Listed here are 16 crystals that contain gallium together with their density and mean nearest-neighbour distance. The values were computed with r2SCAN+SOC in the unnamed plane-wave code.

| crystal | structure | density (g/cm³) | mean nearest-neighbour distance (Å) |
|---|---|---|---|
| GaCuO2 | R-3m | 6.303 | 1.88 |
| Ga2O3 | R3m | 6.110 | 1.94 |
| Ga4PN3 | P-43m | 5.466 | 2.03 |
| Al6GaBP8 | F-43m | 2.630 | 2.26 |
| AlGaW2S8 | Cm | 5.206 | 2.32 |
| NaGaSnS4 | I-4 | 3.095 | 2.37 |
| Ga3Cu2 | P-3m1 | 7.476 | 2.47 |
| Ga4P3N | Pm-3m | 5.300 | 2.47 |
| GaRe3 | Pm-3n | 17.864 | 2.52 |
| ThGa4Co | Cmcm | 8.945 | 2.55 |
| SrGa3Pt | I4mm | 8.001 | 2.66 |
| LaGaGe | I4_1md | 6.651 | 2.71 |
| La3GaO | Pm-3m | 6.640 | 2.71 |
| BaGa3Pt | I4mm | 8.253 | 2.73 |
| Ta2GaMo | Heusler | 13.251 | 2.78 |
| Th2Ga | I4/mcm | 10.674 | 3.11 |

The density ranges from 2.630 g/cm³ for Al6GaBP8 to 17.864 g/cm³ for GaRe3. As a tendency, the crystals whose density is higher also show a larger mean nearest-neighbour distance. Compared with NaGaSnS4, GaCuO2 has a higher density, 6.303 g/cm³ against 3.095 g/cm³. Its mean nearest-neighbour distance, however, is smaller: 1.88 Å against 2.37 Å. The tendency is broken by GaRe3 and BaGa3Pt as well. The density is higher for GaRe3 (17.864 g/cm³) than for BaGa3Pt (8.253 g/cm³), while the mean nearest-neighbour distance of GaRe3 (2.52 Å) is smaller than the mean nearest-neighbour distance of BaGa3Pt (2.73 Å). The mean density is 4.465 g/cm³ among the 3 crystals that contain phosphorus and 8.344 g/cm³ among the remainder.